Using HSE06 as implemented in the unnamed code, the band gap, density and transverse speed of sound were computed for 6 crystals that contain germanium. The table summarizes these values. Unlike the other columns, the mean atomic mass is not calculated but is fixed by the chemical formula.

```json
[
  {"crystal": "SrGeO3", "structure": "cubic perovskite", "mean atomic mass (u)": 41.6, "band gap (eV)": 2.08, "density (g/cm³)": 6.319, "transverse speed of sound (km/s)": 4.641},
  {"crystal": "Ge3Sn3N8", "structure": "Imm2", "mean atomic mass (u)": 49.0, "band gap (eV)": 1.85, "density (g/cm³)": 7.111, "transverse speed of sound (km/s)": 4.275},
  {"crystal": "Si2GeSn3N8", "structure": "Cm", "mean atomic mass (u)": 42.6, "band gap (eV)": 2.47, "density (g/cm³)": 6.519, "transverse speed of sound (km/s)": 4.452},
  {"crystal": "CaGeO3", "structure": "cubic perovskite", "mean atomic mass (u)": 32.1, "band gap (eV)": 2.81, "density (g/cm³)": 5.139, "transverse speed of sound (km/s)": 5.122},
  {"crystal": "CoGe2", "structure": "fluorite", "mean atomic mass (u)": 68.1, "band gap (eV)": 0.00, "density (g/cm³)": 7.829, "transverse speed of sound (km/s)": 1.912},
  {"crystal": "SiGe2Sn3N8", "structure": "Cm", "mean atomic mass (u)": 45.8, "band gap (eV)": 2.06, "density (g/cm³)": 6.827, "transverse speed of sound (km/s)": 4.460}
]
```

The values of transverse speed of sound span the interval between CoGe2, at 1.912 km/s, and CaGeO3, at 5.122 km/s. The density and the transverse speed of sound tend to move in opposite directions: most crystals with a higher density have a lower transverse speed of sound. A case that does not fit is that of SiGe2Sn3N8 and Si2GeSn3N8. The density is 6.827 g/cm³ for SiGe2Sn3N8 and 6.519 g/cm³ for Si2GeSn3N8, and the transverse speed of sound is 4.460 km/s and 4.452 km/s, so the crystal with the higher density here has the higher transverse speed of sound.